The table lists mean nearest-neighbour distance and maximum zone-centre phonon frequency without LO shift for 15 crystals of four elements. All values were calculated with PBEsol in VASP.

```
crystal               mean nearest-neighbour distance (Å)  max. phonon at Γ, no LO shift (cm⁻¹)
GaIn5SbAs5 (P3m1)                                  2.6112                                 242.0
SrSnCO (P3m1)                                      2.1911                                 516.6
InB2SbP2 (P3m1)                                    2.1533                                 698.8
Y2AlInN4 (P3m1)                                    2.0839                                 743.1
SrLi2PbH6 (P4/mmm)                                 2.0158                                1199.8
CoCuAuSn (P3m1)                                    2.4863                                 266.1
Ba3In2Cl2O5 (I4/mmm)                               2.4399                                 690.7
MgTiIn2N4 (P-6m2)                                  2.0702                                 581.6
ZrTaCN (P4/mmm)                                    2.2348                                 610.3
Cd3HgTe3S (Pm)                                     2.6708                                 260.5
KNaTa2S6 (P4/mmm)                                  2.5931                                 441.8
CsNa2CuTe2 (P4mm)                                  2.8729                                 217.6
CaLiGaAs2 (P3m1)                                   2.5645                                 380.6
AlIn3AsP3 (P3m1)                                   2.4899                                 417.2
Ti2SnBrN3 (P4/mmm)                                 2.2076                                 522.3
```

The maximum zone-centre phonon frequency without LO shift ranges from 217.6 cm⁻¹ for CsNa2CuTe2 to 1199.8 cm⁻¹ for SrLi2PbH6. As a tendency, a larger mean nearest-neighbour distance goes with a lower maximum zone-centre phonon frequency without LO shift.

One exception involves Ba3In2Cl2O5 and SrSnCO. Of the two, Ba3In2Cl2O5 has the larger mean nearest-neighbour distance, 2.4399 Å to 2.1911 Å. Its maximum zone-centre phonon frequency without LO shift, at 690.7 cm⁻¹, is higher than the 516.6 cm⁻¹ of SrSnCO. KNaTa2S6 likewise runs against the tendency when compared with CoCuAuSn. The mean nearest-neighbour distance of KNaTa2S6 is 2.5931 Å, which is larger than the 2.4863 Å of CoCuAuSn. Its maximum zone-centre phonon frequency without LO shift, however, is 441.8 cm⁻¹ and thus higher than 266.1 cm⁻¹.